# Calculated net spin moment per atom, degree of spin polarisation near the Fermi level and Fermi velocity for crystals of space group P-6m2

The table lists net spin moment per atom, degree of spin polarisation near the Fermi level and Fermi velocity for 7 crystals of space group P-6m2, calculated with LDA in VASP 6.6.1. The calculations use structures relaxed with PBEsol. The mean atomic mass is not a calculated result but follows from the formula.

```
crystal  net moment per atom (μB)  degree of spin polarisation (%)  mean Fermi velocity (×10⁵ m/s)  mean atomic mass (u)
Co3Ir                        1.10                                5                             2.6                    92
CoRu3                        0.24                                5                             4.4                    91
Cr2SbTe                      1.41                               26                             3.7                    88
Co3Ag                        1.13                               61                             2.9                    71
Co3Pd                        1.29                               64                             3.0                    71
Co3Ru                        0.92                               14                             3.3                    69
Co3Cu                        1.11                               59                             2.7                    60
```

- The net spin moment per atom and the degree of spin polarisation near the Fermi level largely follow each other: a larger net spin moment per atom usually comes with a higher degree of spin polarisation near the Fermi level.
- Against this tendency, Cr2SbTe has a larger net spin moment per atom than Co3Ag (1.41 μB against 1.13 μB) and still a lower degree of spin polarisation near the Fermi level (26 % against 61 %).
- The net spin moment per atom ranges from 0.24 μB for CoRu3 to 1.41 μB for Cr2SbTe.